The minimum direct gap and lattice parameter a below are computed values. We got them with rSCAN in GPAW, for 13 crystals of space group P3m1. The mean atomic mass is here for reference. It's fixed by the formula, not computed.

```
crystal	minimum direct gap (eV)	mean atomic mass (u)	a (Å)
AlBPN	1.7	21	3.16
GaAlN2	3.4	31	3.16
ZnCdO2	0.4	52	3.37
Ga2CS	1.6	46	3.50
B3Sb2As	1.2	58	3.60
SiGe2	1.0	58	3.96
SiGe5	0.7	65	3.99
Al6SbAs2P3	0.9	44	3.99
AlInAs2	1.1	73	4.15
In2AsP	0.5	84	4.23
CdPbSe2	1.9	119	4.35
MgZn2Pb3Te6	0.9	129	4.45
MgZn2Cd3Te6	1.3	105	4.50
```

Compare the minimum direct gap with the mean atomic mass. There's no clear pattern in this table. Now group them. Crystals that contain aluminium: 4 of them, mean minimum direct gap 1.8 eV. All the others: mean minimum direct gap 1.1 eV. Which crystal has the largest minimum direct gap? That's GaAlN2, at 3.4 eV. The smallest belongs to ZnCdO2, at 0.4 eV.